Values of formation energy, Young's modulus, maximum zone-centre phonon frequency without LO shift and mean nearest-neighbour distance for 14 crystals that contain indium are given below. They were computed with UPET 0.3.1 using PET-OMAD-S.

```
crystal      structure  formation energy (eV/atom)  Young's modulus (GPa)  max. phonon at Γ, no LO shift (cm⁻¹)  mean nearest-neighbour distance (Å)
InAlN2            R-3m                      −0.488                  324.3                                618.09                                 2.13
InMo6As           Pm-3                       0.026                  301.4                                260.40                                 2.53
YGaIn2N4        I4/mmm                      −0.392                  260.4                                576.98                                 2.16
AlGa4In3N8          Pm                      −0.436                  194.8                                754.12                                 1.97
ScInN2             R3m                      −0.867                  121.9                                584.43                                 2.10
InBSbN            P3m1                       0.096                  109.2                                844.35                                 1.89
Al2GaIn3As6       P3m1                      −0.269                   74.4                                352.70                                 2.52
Lu2Zn3In3         Pmm2                      −0.291                   69.0                                159.89                                 2.89
Al2InBiAs2        P3m1                      −0.145                   52.1                                336.01                                 2.56
GaIn3Te3Se        Immm                      −0.294                   50.8                                139.16                                 2.91
InAs         NiAs type                      −0.020                   42.9                                144.22                                 2.85
In4Cu3Au          P2/m                      −0.029                   37.7                                243.49                                 2.59
Ga2In4Sb5N        P3m1                       0.073                   35.9                                565.46                                 2.56
In2Au3Sn          C2/m                      −0.095                   28.6                                158.95                                 2.79
```

Young's modulus ranges from 28.6 GPa for In2Au3Sn to 324.3 GPa for InAlN2. The data show a general tendency for Young's modulus to fall as mean nearest-neighbour distance rises. Lu2Zn3In3 and Ga2In4Sb5N do not follow this tendency. The mean nearest-neighbour distance of Lu2Zn3In3 is larger (2.89 Å vs. 2.56 Å), yet its Young's modulus is higher than that of Ga2In4Sb5N (69.0 GPa vs. 35.9 GPa). Another case: InMo6As has a larger mean nearest-neighbour distance than InBSbN (2.53 Å vs. 1.89 Å), while the Young's modulus of InMo6As (301.4 GPa) is higher than that of InBSbN (109.2 GPa). The 6 crystals that contain nitrogen have a mean Young's modulus of 174.4 GPa. For the others, the mean is 82.1 GPa.